Results for films that contain cobalt: density of states near the Fermi level and maximum atomic spin moment

The table lists the density of states near the Fermi level and maximum atomic spin moment of 10 films that contain cobalt, which I calculated with PBE in FLEUR MaX-R8.1.

| crystal | crystal structure | film | DOS within 0.2 eV of the Fermi level (states/eV per atom) | max. spin moment of an atom (μB) |
|---|---|---|---|---|
| Co2Ni3H5(001) | – | 9 Å, Co at the surface | 0.79 | 1.450 |
| Ga2Fe3Co5(110) | – | 10 Å, Ga at the surface | 0.54 | 2.807 |
| CoNi3PtRu(100) | – | 13 Å, Ru at the surface | 1.39 | 2.006 |
| Fe3CoPt(0001) | – | 8 Å, Pt at the surface | 0.85 | 2.837 |
| AlCoNi3Pt(100) | – | 13 Å, Al at the surface | 1.14 | 1.856 |
| AlCo2Pt(110) | – | 8 Å, Pt at the surface | 1.22 | 1.803 |
| Co2Ag(0001) | – | 7 Å, Co at the surface | 2.00 | 1.983 |
| FeCo3(110) | P4/mmm | 7.1 Å | 1.24 | 2.947 |
| Hf2Fe3Co5(110) | – | 10 Å, Hf at the surface | 0.64 | 2.830 |
| Co5Rh2(0001) | – | 14 Å, Rh at the surface | 1.06 | 1.877 |

Of all entries, FeCo3(110) shows the largest maximum atomic spin moment, at 2.947 μB, while the smallest maximum atomic spin moment belongs to Co2Ni3H5(001), at 1.450 μB. In this table I see no clear relation between the density of states near the Fermi level and the maximum atomic spin moment.